### A table of Fermi velocity, mean nearest-neighbour distance, band gap and density of states near the Fermi level for crystals that contain tin

Calculated values of Fermi velocity, mean nearest-neighbour distance, band gap and density of states near the Fermi level for 7 crystals that contain tin are collected in the table. All calculations used PBEsol+D3(BJ) and were run in GPAW.

| crystal | mean Fermi velocity (×10⁵ m/s) | mean nearest-neighbour distance (Å) | band gap (eV) | DOS within 0.2 eV of the Fermi level (states/eV per atom) |
|---|---|---|---|---|
| CdSnTe2 (P4/mmm) | 6.9 | 3.016 | 0.000 | 0.2 |
| SnSb (rock salt) | 14.1 | 2.999 | 0.000 | 0.4 |
| CdSnSe2 (P4/mmm) | 7.5 | 2.851 | 0.000 | 0.2 |
| Ag2AuSn (P-3m1) | 11.5 | 2.843 | 0.000 | 0.3 |
| AuSn (NiAs type) | 11.6 | 2.789 | 0.000 | 0.3 |
| Li2AuSn (F-43m) | 10.8 | 2.745 | 0.000 | 0.2 |
| ZnSnN2 (P-6m2) | 3.0 | 1.970 | 0.000 | 0.2 |

No crystal in the table exceeds CdSnTe2 in mean nearest-neighbour distance, at 3.016 Å, and none falls below ZnSnN2, at 1.970 Å. Knowing the density of states near the Fermi level of a crystal in this set says little about its mean nearest-neighbour distance.

PBEsol+D3(BJ) usually gives band gaps below the measured values.